# Table of band gap and mean nearest-neighbour distance for crystals that contain scandium

Here we look at 16 crystals that contain scandium. Their band gap and mean nearest-neighbour distance were calculated with HSE06 in the unnamed code and are given in the table.

\begin{tabular}{lrr}
\hline
crystal & band gap (eV) & mean nearest-neighbour distance (Å) \\
\hline
ScCu (CsCl type) & 0.00 & 2.83 \\
ScAlN2 (P-4m2) & 3.36 & 1.97 \\
Sc2InN3 (C2/c) & 2.51 & 2.23 \\
BaScO3 (cubic perovskite) & 0.00 & 2.26 \\
ScTiN2 (R-3m) & 0.00 & 2.15 \\
GdScO3 (Pnma) & 6.13 & 2.12 \\
MgScAu2 (Heusler) & 0.00 & 2.89 \\
Sc2Se3 (C2/m) & 1.57 & 2.64 \\
ScBiS2 (C2/c) & 0.00 & 2.61 \\
Ba2ScTaO6 (Fm-3m) & 4.70 & 2.19 \\
ScCu3 (I4/mmm) & 0.00 & 2.71 \\
Sc2AlN3 (C2/c) & 1.64 & 2.12 \\
MgScZn2 (Heusler) & 0.00 & 2.85 \\
ScIn2Cu3O6 (C2/m) & 2.43 & 1.92 \\
Sc3ZnO (Pm-3m) & 0.00 & 2.36 \\
Sc2GaN3 (C2/c) & 2.07 & 2.17 \\
\hline
\end{tabular}

- The mean nearest-neighbour distance spans from 1.92 Å for ScIn2Cu3O6 to 2.89 Å for MgScAu2.
- As a rule of thumb for this table, the mean nearest-neighbour distance is smaller in crystals whose band gap is larger.
- Not every pair fits. Sc2Se3 has a band gap of 1.57 eV and ScTiN2 one of 0.00 eV, so the band gap of Sc2Se3 is larger, but the mean nearest-neighbour distance of Sc2Se3 is larger: 2.64 Å, compared with 2.15 Å for ScTiN2.